Calculated formation energy, effective electron mass and minimum direct gap across crystals of space group I4mm

Using HSE06 in VASP, we calculated the formation energy, effective electron mass and minimum direct gap of 7 crystals of space group I4mm, and the results are listed below. The mean atomic mass is not a calculated result. It follows directly from the formula.

| crystal | formation energy (eV/atom) | mean atomic mass (u) | electron mass (mₑ) | minimum direct gap (eV) |
|---|---|---|---|---|
| Ba2Ca2BiPS | −1.39 | 89.55 | 0.263 | 0.97 |
| Ba2Ca2BiAsS | −1.46 | 95.83 | 0.256 | 1.03 |
| LaBiTeO2 | −2.03 | 101.50 | 0.207 | 1.83 |
| Ba2Ca2BiSbS | −1.50 | 102.52 | 0.238 | 1.08 |
| Ba4BiPO | −1.60 | 115.04 | 0.258 | 1.15 |
| Ba4BiPS | −1.26 | 117.33 | 0.157 | 1.08 |
| Ba4BiPSe | −1.18 | 124.03 | 0.140 | 0.81 |

At the top end of the effective electron mass range sits Ba2Ca2BiPS with 0.263 mₑ, and at the bottom end sits Ba4BiPSe with 0.140 mₑ. There is a general tendency for the mean atomic mass to be lower in crystals whose effective electron mass is larger. Exceptions exist. Take Ba4BiPO: its effective electron mass, 0.258 mₑ, is larger than that of LaBiTeO2, 0.207 mₑ. Yet its mean atomic mass, 115.04 u, is higher than that of LaBiTeO2, 101.50 u. A mean effective electron mass of 0.252 mₑ applies to the 3 crystals that contain calcium, against 0.191 mₑ for all other entries.